**Crystals of space group Pmmm that contain silicon: band gaps**

Listed below are 6 crystals of space group Pmmm that contain silicon with their band gaps. These are calculated values, obtained with WC in GPAW. All structures had first been relaxed with PBE, and the calculations were made on those. Unlike the other columns, the mean atomic mass is taken from the formula rather than from the calculations. As a rule, the band gaps from WC fall below the measured values.

```
crystal     mean atomic mass (u)  band gap (eV)
HfTi2TaSi4                    71           0.00
HfSi2SnO8                     40           1.67
HfTaNb2Si4                    82           0.00
TiSi2SnO8                     29           1.31
HfSi2SnSe8                    82           0.00
Si2GeSnO8                     31           1.74
```

There is a general tendency for the band gap to be smaller where the mean atomic mass is higher. This does not hold for HfSi2SnO8 and TiSi2SnO8. The mean atomic mass of HfSi2SnO8 is higher, at 40 u against 29 u, but its band gap is larger, at 1.67 eV against 1.31 eV.